Collected here are the electron affinity and minimum direct gap of 10 films that contain tellurium. None of the values is taken from experiment, since each was obtained in an LDA calculation with GPAW. Before these calculations, the crystal structures had been relaxed with PBE.

```
crystal            crystal structure                    film  electron affinity (eV)  minimum direct gap (eV)
Hg3TeS2(110)                       –   7 Å, S at the surface                    5.50                     0.33
HgTe(110)                          –  7 Å, Te at the surface                    4.44                     0.68
InTe(101)                     I4/mcm                  11.0 Å                    4.50                     0.75
YTeF(100)                     P4/nmm                  12.2 Å                    3.92                     0.93
Cd2HgTe3(100)                  I-4m2                   9.4 Å                    4.40                     0.97
CdTe(110)                zinc blende                   7.0 Å                    4.21                     1.31
MgCd2Te2Se(11-20)               P3m1                   9.1 Å                    4.22                     1.54
ZnBe3TeSe2S(010)                  Cm                  15.2 Å                    4.21                     1.69
MgPbTeSe(11-20)                  R3m                   8.5 Å                    3.82                     1.69
ZnTe(11-20)                 wurtzite                   8.7 Å                    3.70                     1.91
```

On the whole, the electron affinity is smaller where the minimum direct gap is larger, even if not every pair of crystals follows this pattern. An exception to the trend appears when MgCd2Te2Se(11-20) is compared with YTeF(100). The minimum direct gap of MgCd2Te2Se(11-20), 1.54 eV, is larger than that of YTeF(100), 0.93 eV, and still its electron affinity is larger, 4.22 eV against 3.92 eV. The calculated minimum direct gap reaches its largest value for ZnTe(11-20), namely 1.91 eV, and its smallest for Hg3TeS2(110), namely 0.33 eV.